## Calculated defect formation energy and maximum shift of a host atom of point defects in crystals that contain gallium

For 10 point defects in crystals that contain gallium, the defect formation energy and maximum shift of a host atom were calculated with PBEsol, using the unnamed code, and are collected in the table below.

```
crystal,crystal structure,defect,defect formation energy (eV),max. shift of a host atom (Å)
Al4GaInN6,Cm,"Al vacancy (site 3 of 4), cell of 23 atoms",9.292,0.2
Rb4VGaF12,P-3m1,"O interstitial, cell of 37 atoms",2.036,0.8
Hf3GaC,Cmcm,"Hf interstitial, cell of 31 atoms",5.335,0.8
AlGa2InO6,Cm,"O vacancy (site 2 of 6), cell of 29 atoms",2.962,0.4
GaInO3,Cm,"Cu interstitial, cell of 31 atoms",2.323,1.7
Ga5Sb4As,R3m,"Ga vacancy (site 1 of 5), cell of 29 atoms",1.912,0.4
Al5GaAs2P4,P3m1,"Al-on-As antisite (next to 4 Al), cell of 36 atoms",3.683,0.2
Ga2InAs3,Cm,"In vacancy, +0.8% biaxial strain in the (10-10) plane, cell of 23 atoms",2.677,0.4
Ga2In2Sb3As,Cm,"In-on-Ga antisite (next to 1 As and 3 Sb), cell of 32 atoms",0.139,0.1
Al5GaAs3N3,P3m1,"N vacancy (site 2 of 3), cell of 47 atoms",2.965,0.6
```

Sorting the crystals by defect formation energy leaves the maximum shift of a host atom without any clear order, so the two appear unrelated in this set. With 9.292 eV, the defect formation energy of the Al vacancy in Al4GaInN6 is the highest in the table. The defect formation energy of the In-on-Ga antisite in Ga2In2Sb3As, 0.139 eV, is the lowest.

We consider neutral defects only, and the energies assume that atoms are exchanged with the pure elements.